### Minimum direct gap, mean nearest-neighbour distance and ionisation energy for a set of films that contain yttrium

In this exercise we work with 10 films that contain yttrium, whose minimum direct gap, mean nearest-neighbour distance and ionisation energy were computed at the PBEsol level in Quantum ESPRESSO 7.5.

```
crystal	crystal structure	film	minimum direct gap (eV)	mean nearest-neighbour distance (Å)	ionisation energy (eV)
Y2O3(0001)	R-3c	12.4 Å	2.41	2.17	3.5
YOF(100)	P4/nmm	9.5 Å	4.25	2.23	5.0
YAlO3(100)	Pnma	8.0 Å	3.52	1.94	6.3
LaYO3(11-20)	P3m1	3.8 Å	3.18	2.16	4.4
Y2Sc3N5(100)	C2/m	19.0 Å	0.35	2.20	3.1
YNbO4(001)	P2/c	5.3 Å	4.11	1.92	7.3
YAl2InN4(11-20)	R3m	7.8 Å	0.82	2.04	4.0
LiYO2(010)	P2_1/c	12.2 Å	3.03	1.96	4.6
YSc4N5(100)	I4/m	10.8 Å	0.52	2.14	3.5
YScO3(010)	P2_1/m	3.7 Å	3.74	2.04	5.3
```

As a rule, though not without exceptions, a higher ionisation energy goes together with a larger minimum direct gap in this table. Compare YAlO3(100) with YOF(100). With 6.3 eV against 5.0 eV, YAlO3(100) has the higher ionisation energy, and still its minimum direct gap is smaller: 3.52 eV against 4.25 eV. The 7 crystals that contain oxygen have a mean ionisation energy of 5.2 eV. The others average 3.5 eV. Reading down the column, YNbO4(001) has the highest ionisation energy, 7.3 eV, and Y2Sc3N5(100) the lowest, 3.1 eV.